**Results on electron affinity, ionisation energy and minimum direct gap for single layers**

The table below lists electron affinity, ionisation energy and minimum direct gap for 13 single layers, all calculated at the PBEsol level with PySCF. All structures come from an earlier relaxation with PBE.

```
crystal,electron affinity (eV),ionisation energy (eV),minimum direct gap (eV)
GeO2,5.54,8.50,3.151
HgSnCl4,4.96,6.91,2.280
CdHgBr4,4.88,7.15,2.271
InS,4.78,6.34,1.631
GeSnCl4,4.65,6.94,2.734
InSe,4.61,5.93,1.381
GeSe2,4.27,4.74,0.699
GeS2,4.12,5.43,1.470
CdSnCl4,3.98,6.91,3.311
ZnCdBr4,3.97,7.26,3.294
GaN,3.29,5.40,2.459
MoTe2,3.00,4.08,1.078
WTe2,2.94,3.98,1.032
```

Among these crystals, GeO2 has the largest electron affinity (5.54 eV) and WTe2 the smallest (2.94 eV). Crystals with a higher ionisation energy mostly have a larger electron affinity as well, though not in every case. Against this trend, ZnCdBr4 has a higher ionisation energy than InS (7.26 eV and 6.34 eV), but its electron affinity of 3.97 eV is smaller than the 4.78 eV of InS.